# Maximum gap near the Fermi level and maximum shift of a host atom calculated for point defects in crystals that contain scandium

The table lists the maximum gap near the Fermi level and maximum shift of a host atom of 8 point defects in crystals that contain scandium, as calculated with PBE in VASP.

| crystal | crystal structure | defect | max. gap near the Fermi level (eV) | max. shift of a host atom (Å) |
|---|---|---|---|---|
| ScIn3O6 | R3 | In interstitial, cell of 31 atoms | 1.071 | 1.88 |
| Sc3AlGa2N6 | C2/m | Ga vacancy, cell of 35 atoms | 1.529 | 0.14 |
| ScGaN2 | R-3m | Ga-on-Sc antisite, +1% biaxial strain in the (0001) plane, cell of 28 atoms | 1.746 | 0.06 |
| ScGa3O6 | R3 | Sc-on-Ga antisite (site 3 of 3), cell of 40 atoms | 3.220 | 0.09 |
| Ba2ScTaO6 | Amm2 | Cu interstitial, cell of 31 atoms | 1.819 | 0.52 |
| Sc2AlBiO6 | R3 | Bi vacancy, cell of 39 atoms | 2.726 | 0.35 |
| ScInN2 | Amm2 | Sc-on-In antisite (site 2 of 3), cell of 24 atoms | 0.912 | 0.08 |
| LaScTa2O8 | Cm | Cu interstitial, cell of 25 atoms | 2.389 | 0.32 |

Of all entries, the maximum gap near the Fermi level is largest for the Sc-on-Ga antisite in ScGa3O6 (3.220 eV) and smallest for the Sc-on-In antisite in ScInN2 (0.912 eV). The values in the table give no indication of a clear link between the maximum gap near the Fermi level and the maximum shift of a host atom. Averaged over the 5 crystals that contain oxygen, the maximum gap near the Fermi level is 2.245 eV. For the other crystals the average is 1.396 eV.